Here we present ionisation energy and mean nearest-neighbour distance for 10 films with (110) faces, all calculated with LDA in SIESTA.

```
crystal	crystal structure	film	ionisation energy (eV)	mean nearest-neighbour distance (Å)
SnO2(110)	rutile	13.5 Å	7.769	2.0346
MgO(110)	–	7 Å, Mg at the surface	4.633	2.0322
Cd2TeSe(110)	–	9 Å, Se at the surface	5.669	2.6471
GaCuSe2(110)	I-42d	5.9 Å	5.511	2.3694
InCuSe2(110)	I-42d	4.1 Å	5.543	2.4310
InAs(110)	zinc blende	4.4 Å	5.248	2.5827
ScInN2(110)	P4/mmm	11.5 Å	4.001	2.2170
MgZnO2(110)	P4/mmm	4.2 Å	4.691	2.0856
CaTe(110)	rock salt	11.1 Å	4.061	3.0558
GaSb(110)	zinc blende	17.1 Å	4.539	2.6278
```

Here the ionisation energy and the mean nearest-neighbour distance appear largely unrelated. In this set, the ionisation energy spans 4.001 eV (ScInN2(110)) to 7.769 eV (SnO2(110)). ScInN2(110) and CaTe(110) are close in ionisation energy (4.001 eV, 4.061 eV) yet far apart in mean nearest-neighbour distance (2.2170 Å, 3.0558 Å).